Volume per atom and effective hole mass of crystals of space group C2

For 9 crystals of space group C2, the table gives the volume per atom and effective hole mass as calculated with r2SCAN in VASP.

| crystal | volume per atom (Å³) | hole mass (mₑ) |
|---|---|---|
| Si8Ge3Sn | 21.8 | 0.17 |
| SiGeS2O2 | 19.2 | 1.23 |
| CaCu2GeSe2S2 | 22.1 | 0.87 |
| ScInSi2O7 | 11.8 | 2.45 |
| Na2TaNbO6 | 13.4 | 2.48 |
| Li7Mn4IrO12 | 8.7 | 3.47 |
| TiSiO4 | 17.5 | 2.15 |
| Zn4Si3SnP8 | 19.8 | 0.33 |
| Cd2Si2Sb3As | 28.7 | 0.10 |

Crystals with a larger effective hole mass mostly have a smaller volume per atom. Compare CaCu2GeSe2S2 with Si8Ge3Sn: CaCu2GeSe2S2 has the larger effective hole mass, 0.87 mₑ against 0.17 mₑ, while its volume per atom of 22.1 Å³ is larger than the 21.8 Å³ of Si8Ge3Sn.

Of all crystals in the table, Cd2Si2Sb3As has the largest volume per atom (28.7 Å³) and Li7Mn4IrO12 the smallest (8.7 Å³). For the 5 crystals that contain oxygen, the mean volume per atom is 14.1 Å³. For all others it is 23.1 Å³.